## The outward shift of the neighbours, maximum shift of a host atom and density of states near the Fermi level of point defects in crystals that contain zirconium, calculated

Listed below are 13 point defects in crystals that contain zirconium with their outward shift of the neighbours, maximum shift of a host atom and density of states near the Fermi level. All values were calculated with PBEsol, using VASP.

```
crystal	crystal structure	defect	mean outward shift of neighbours (Å)	max. shift of a host atom (Å)	DOS within 0.4 eV of the Fermi level (states/eV per atom)
ZrAl2	P6_3/mmc	Al vacancy (site 1 of 2), cell of 35 atoms	-0.17	0.28	0.5
ZrSi2	Cmcm	Si vacancy (next to 2 Si and 6 Zr), cell of 29 atoms	-0.04	0.24	0.3
ZrTiPd2Si4	Pm	Zr-on-Pd antisite (7-fold site), cell of 32 atoms	0.10	0.13	0.5
ZrHfN2	P-3m1	Hf vacancy, cell of 31 atoms	0.10	0.10	0.3
Zr2Hf2CN3	Imm2	N vacancy (site 1 of 3), cell of 31 atoms	0.06	0.08	0.3
Zr4Hf2CN5	P3m1	N vacancy (site 5 of 5), cell of 35 atoms	0.06	0.07	0.3
ZrHfCN	R3m	N vacancy, cell of 27 atoms	0.06	0.07	0.2
ZrTiN2	R-3m	Zr-on-Ti antisite, cell of 28 atoms	0.06	0.06	0.4
ZrHf4N5	R-3m	N vacancy (site 2 of 3), cell of 39 atoms	0.03	0.03	0.3
Zr6CN5	Cmmm	C-on-N antisite (site 2 of 3), cell of 24 atoms	-0.01	0.03	0.3
ZrHf2TiN4	R3m	Ti-on-Hf antisite (site 2 of 2), cell of 32 atoms	-0.02	0.03	0.3
Zr3HfCN3	R3m	Hf-on-Zr antisite (site 3 of 3), cell of 32 atoms	-0.02	0.03	0.3
ZrHf	WC type	Zr-on-Hf antisite, +3% biaxial strain in the (0001) plane, cell of 36 atoms	0.01	0.01	1.0
```

In this set, the outward shift of the neighbours does not follow the maximum shift of a host atom in any clear way. Of the crystals listed, the Al vacancy in ZrAl2 has the largest maximum shift of a host atom (0.28 Å). The smallest belongs to the Zr-on-Hf antisite in ZrHf (0.01 Å). The 9 crystals that contain nitrogen have a mean maximum shift of a host atom of 0.06 Å. The others average 0.17 Å.